### Calculated gap between filled and empty levels and maximum atomic spin moment of point defects in crystals that contain sulfur

For 8 point defects in crystals that contain sulfur, the gap between filled and empty levels and maximum atomic spin moment were computed at the RPBE level with SIESTA 5.4.2. The results are collected in the table. The geometries used here had been relaxed with PBE.

| crystal | crystal structure | defect | gap between filled and empty levels (eV) | max. spin moment of an atom (μB) |
|---|---|---|---|---|
| LiCrSeS | R3m | S-on-Se antisite, cell of 28 atoms | 1.024 | 2.977 |
| MgZnSeS | Pmm2 | As-doped, cell of 32 atoms | 0.443 | 0.570 |
| Ga4GeS8 | C2/m | As-doped, cell of 39 atoms | 0.230 | 0.542 |
| Al4Te2SeS | Pm | As-doped, cell of 32 atoms | 0.079 | 0.498 |
| ZnS | wurtzite | H interstitial, −0.5% biaxial strain in the (0001) plane, cell of 37 atoms | 0.212 | 0.328 |
| PtSn2Se2S4 | – | Sb-doped, sheet, cell of 27 atoms | 0.000 | 0.281 |
| FeS2 | Pnnm | Br-doped, +2% biaxial strain in the (001) plane, cell of 24 atoms | 0.000 | 0.278 |
| Ge2Se3S | C2 | Br-doped, +2% biaxial strain in the (100) plane, cell of 36 atoms | 0.149 | 0.155 |

Where the maximum atomic spin moment is larger, the gap between filled and empty levels is, as a rule, larger too. Against this trend, the gap between filled and empty levels of Sb-doped PtSn2Se2S4 (0.000 eV) is smaller than that of Br-doped Ge2Se3S (0.149 eV), even though the maximum atomic spin moment of Sb-doped PtSn2Se2S4 (0.281 μB) is larger than that of Br-doped Ge2Se3S (0.155 μB). Among the crystals listed, the S-on-Se antisite in LiCrSeS has the largest maximum atomic spin moment, at 2.977 μB, and Br-doped Ge2Se3S the smallest, at 0.155 μB.